## Change in volume per atom and maximum gap near the Fermi level across point defects in crystals that contain silver

Here are change in volume per atom and maximum gap near the Fermi level for 16 point defects in crystals that contain silver. All values come from PBE calculations run in VASP 6.6.1.

```
crystal,crystal structure,defect,change in volume (%),max. gap near the Fermi level (eV)
AgCl,rock salt,6.25% Hg,1.633,0.237
Na2AgSb,Cmcm,25% Ge,-2.849,0.331
Cs2InAgBr6,I4/mmm,"Cl-doped, cell of 30 atoms",-0.663,0.407
AgBiAsI,R3m,25% S,0.703,0.416
Na2CuAgO4,P-1,"N-doped, cell of 24 atoms",0.548,0.599
Ag3BrCl2,Immm,"Mg-doped, cell of 30 atoms",1.385,0.846
AlAgSeS,Cc,25% Si,1.064,0.917
AlGaAg2O4,P-3m1,"Sc-doped, cell of 32 atoms",2.926,0.957
K2AgAs,Cmcm,"Cs-doped, cell of 32 atoms",1.710,1.037
K2LiAgS2,P-4m2,"Ba-doped, cell of 24 atoms",3.892,1.267
LiAgF2,P3m1,"Cd-doped, cell of 36 atoms",1.274,1.404
La3AgSiS7,P6_3,7.14% P,0.544,1.520
AlAgS2,I-42d,"Cd-doped, cell of 32 atoms",1.886,1.708
LiAg3Cl4,P-43m,16.7% Mg,1.180,1.813
Li2Al3AgO6,C2/m,"Zn-doped, cell of 36 atoms",2.889,2.323
Na3Ag2Cl5,R-3m,"O-doped, cell of 30 atoms",-2.693,2.334
```

Change in volume per atom and maximum gap near the Fermi level look unrelated in this set, at least as far as we can tell from the table. For Sc-doped AlGaAg2O4 and Zn-doped Li2Al3AgO6 the change in volume per atom is close, 2.926 % against 2.889 %. The maximum gap near the Fermi level is not: 0.957 eV against 2.323 eV. If we group the 3 crystals that contain sodium on their own, their change in volume per atom averages -1.665 %. The others average 1.571 %.